Density and volume per atom of crystals of space group R-3m that contain carbon

For 13 crystals of space group R-3m that contain carbon, the table gives the density and volume per atom as calculated with PBE. The calculations were run in VASP 6.6.1. I added the mean atomic mass for comparison. It comes from the formula, not from the calculations.

| crystal | density (g/cm³) | volume per atom (Å³) | mean atomic mass (u) |
|---|---|---|---|
| SnC2 | 5.79 | 13.65 | 47.6 |
| Al3C2 | 3.04 | 11.48 | 21.0 |
| Ti4C | 4.49 | 15.05 | 40.7 |
| B6C | 2.34 | 7.79 | 11.0 |
| Ta2C | 14.71 | 14.07 | 124.6 |
| Hf8C4N3 | 12.98 | 12.95 | 101.2 |
| TiC | 4.89 | 10.17 | 29.9 |
| Al4C3 | 2.93 | 11.65 | 20.6 |
| Zr2C | 6.22 | 17.31 | 64.8 |
| SiC | 3.00 | 11.09 | 20.0 |
| B3C | 2.20 | 8.40 | 11.1 |
| Y2MgC2 | 3.99 | 18.81 | 45.2 |
| WSi2C3 | 7.43 | 10.28 | 46.0 |

Crystals with a higher mean atomic mass mostly have a larger volume per atom as well. This does not hold for Hf8C4N3 and Y2MgC2. Although Hf8C4N3 has a higher mean atomic mass, 101.2 u against 45.2 u, its volume per atom of 12.95 Å³ is smaller than the 18.81 Å³ of Y2MgC2.